Calculated outward shift of the neighbours and maximum gap near the Fermi level of point defects in crystals that contain gallium

Given: the outward shift of the neighbours and maximum gap near the Fermi level of 7 point defects in crystals that contain gallium, as calculated with PBE in VASP.

```
crystal	crystal structure	defect	mean outward shift of neighbours (Å)	max. gap near the Fermi level (eV)
GaInAs2	R3m	As vacancy (next to 1 Ga and 3 In), cell of 27 atoms	-0.23	0.283
MgAlGaO4	R3m	Al-on-Ga antisite, cell of 28 atoms	-0.06	2.902
Al2GaP3	P3m1	Ga-on-P antisite (next to 1 Al and 3 Ga), cell of 24 atoms	0.10	0.246
Al5Ga2As5P2	R3m	P-on-As antisite (site 4 of 5), cell of 42 atoms	-0.07	1.156
Al4GaP5	R3m	P vacancy (site 2 of 5), cell of 29 atoms	-0.20	0.871
GaTlSeS	–	Tl-on-Ga antisite, sheet, cell of 36 atoms	0.53	0.525
GaAlSb2	R3m	Ga vacancy, cell of 27 atoms	-0.28	0.270
```

In this table, outward shift of the neighbours and maximum gap near the Fermi level show no clear relation.